**Calculated defect formation energy, maximum shift of a host atom and density of states near the Fermi level for point defects in crystals that contain selenium**

Below are the calculated defect formation energy, maximum shift of a host atom and density of states near the Fermi level of 8 point defects in crystals that contain selenium. The calculations used PBEsol as implemented in VASP 6.6.1.

<table>
<tr><th>crystal</th><th>crystal structure</th><th>defect</th><th>defect formation energy (eV)</th><th>max. shift of a host atom (Å)</th><th>DOS within 0.4 eV of the Fermi level (states/eV per atom)</th></tr>
<tr><td>Mn2FeSe2S</td><td>P3m1</td><td>Mn-on-S antisite, cell of 24 atoms</td><td>1.709</td><td>0.5</td><td>0.819</td></tr>
<tr><td>PdSe2</td><td>Pa-3</td><td>Se vacancy, cell of 23 atoms</td><td>0.729</td><td>0.2</td><td>0.586</td></tr>
<tr><td>NiSbSe4</td><td>P2/m</td><td>Sb-on-Ni antisite, cell of 24 atoms</td><td>0.828</td><td>0.3</td><td>0.491</td></tr>
<tr><td>In2TeSe</td><td>R-3m</td><td>Se-on-Te antisite, cell of 28 atoms</td><td>−0.278</td><td>0.1</td><td>0.472</td></tr>
<tr><td>Sn4Te3SeS4</td><td>R3m</td><td>S vacancy (site 1 of 2), cell of 23 atoms</td><td>1.374</td><td>0.3</td><td>0.337</td></tr>
<tr><td>Pt3Se4S2</td><td>C2/m</td><td>S interstitial, cell of 28 atoms</td><td>2.726</td><td>0.7</td><td>0.276</td></tr>
<tr><td>PdSeS</td><td>P2_1/c</td><td>Se-on-S antisite, cell of 24 atoms</td><td>0.080</td><td>0.1</td><td>0.224</td></tr>
<tr><td>HfSnSe2S2</td><td>–</td><td>Sn-on-S antisite, sheet, cell of 36 atoms</td><td>1.103</td><td>0.9</td><td>0.120</td></tr>
</table>

Separating the table into crystals that contain sulfur and those that do not gives mean maximum shifts of a host atom of 0.5 Å for the 5 in the first group and 0.2 Å for the rest. On the whole, defect formation energy and maximum shift of a host atom rise together in this table: where the defect formation energy is higher, the maximum shift of a host atom is mostly larger too. A departure from this pattern is seen for the Mn-on-S antisite in Mn2FeSe2S and the Sn-on-S antisite in HfSnSe2S2. Their defect formation energies are 1.709 eV and 1.103 eV, so the Mn-on-S antisite in Mn2FeSe2S has the higher defect formation energy, but the maximum shifts of a host atom are 0.5 Å and 0.9 Å, so the maximum shift of a host atom of the Mn-on-S antisite in Mn2FeSe2S is smaller.

The defects are neutral, and their energies are for atoms exchanged with the pure elements.